**Computed band gap and mean nearest-neighbour distance for crystals that contain silicon**

All values in the table were calculated with PBE in ABINIT and give the band gap and mean nearest-neighbour distance of 18 crystals that contain silicon.

\begin{tabular}{lrrr}
\hline
crystal & structure & band gap (eV) & mean nearest-neighbour distance (Å) \\
\hline
RuMoSi & half-Heusler & 0.000 & 2.51 \\
WSi2GeO8 & Pm & 0.000 & 1.83 \\
Si5C3 & P-43m & 0.000 & 2.00 \\
Nb2SiAs & P6\_3/mmc & 0.000 & 2.56 \\
TiNbSi2 & P-6m2 & 0.000 & 2.68 \\
RuWSi & half-Heusler & 0.000 & 2.52 \\
RuSi & CsCl type & 0.000 & 2.54 \\
CeCuSiH & P-3m1 & 0.000 & 2.12 \\
PtSi & zinc blende & 0.000 & 2.35 \\
CdSiN2 & P-6m2 & 0.000 & 2.14 \\
Si2Ge & P3m1 & 0.591 & 2.39 \\
SiGeSn2O8 & Imm2 & 1.441 & 1.87 \\
Si2P2O & Cmc2\_1 & 1.494 & 1.90 \\
Si3Ge2C5 & P3m1 & 1.858 & 1.92 \\
LaNbSi2O8 & I-4m2 & 2.305 & 1.75 \\
TiSi2GeN4O2 & P1 & 2.612 & 1.71 \\
Si3SnO8 & Immm & 3.289 & 1.81 \\
HfSi2O6 & C2 & 5.088 & 1.66 \\
\hline
\end{tabular}

TiNbSi2 has the largest mean nearest-neighbour distance in the table (2.68 Å), and HfSi2O6 has the smallest mean nearest-neighbour distance (1.66 Å). A larger mean nearest-neighbour distance mostly goes with a smaller band gap. Si2Ge runs against this tendency: its mean nearest-neighbour distance is larger than that of WSi2GeO8 (2.39 Å vs. 1.83 Å), but its band gap is larger (0.591 eV vs. 0.000 eV). Nearly equal mean nearest-neighbour distance does not imply similar band gap: WSi2GeO8 and Si3SnO8 have 1.83 Å and 1.81 Å, but 0.000 eV and 3.289 eV.